# Point defects in crystals that contain oxygen: maximum atomic spin moment, substitution energy and gap between filled and empty levels

The table below lists the maximum atomic spin moment, substitution energy and gap between filled and empty levels of 9 point defects in crystals that contain oxygen. I calculate all values with r2SCAN+rVV10 in the unnamed code.

| crystal | crystal structure | defect | max. spin moment of an atom (μB) | substitution energy (eV) | gap between filled and empty levels (eV) |
|---|---|---|---|---|---|
| ZnH2O2 | – | Ni-doped, sheet, cell of 45 atoms | 1.7 | 0.81 | 2.25 |
| InGaZnO4 | R3m | Cr-doped, cell of 28 atoms | 2.6 | -1.03 | 1.55 |
| HfO2 | P4_2/nmc | Re-doped, cell of 48 atoms | 0.6 | 8.55 | 0.57 |
| GeO2 | P3_121 | Ni-doped, cell of 27 atoms | 2.1 | 5.03 | 0.53 |
| Mg2SiO4 | spinel | In-doped, cell of 56 atoms | 0.2 | 6.23 | 0.05 |
| PbO2 | Pa-3 | Al-doped, cell of 48 atoms | 0.5 | -3.43 | 0.00 |
| BaO2 | I4/mmm | B-doped, cell of 24 atoms | 0.1 | 3.20 | 0.00 |
| PbTiO3 | P4mm | Te-doped, cell of 40 atoms | 0.2 | 3.93 | 0.00 |
| Bi2SeO2 | I4/mmm | Li-doped, cell of 25 atoms | 0.4 | 0.31 | 0.00 |

Crystals with a larger maximum atomic spin moment mostly have a larger gap between filled and empty levels as well, though not without exception. Compare Al-doped PbO2 with In-doped Mg2SiO4. The maximum atomic spin moment is 0.5 μB for Al-doped PbO2 and 0.2 μB for In-doped Mg2SiO4. The gap between filled and empty levels is 0.00 eV and 0.05 eV. So Al-doped PbO2 has the larger maximum atomic spin moment and yet the smaller gap between filled and empty levels. The defect energies are for neutral defects, with atoms exchanged with the pure elements.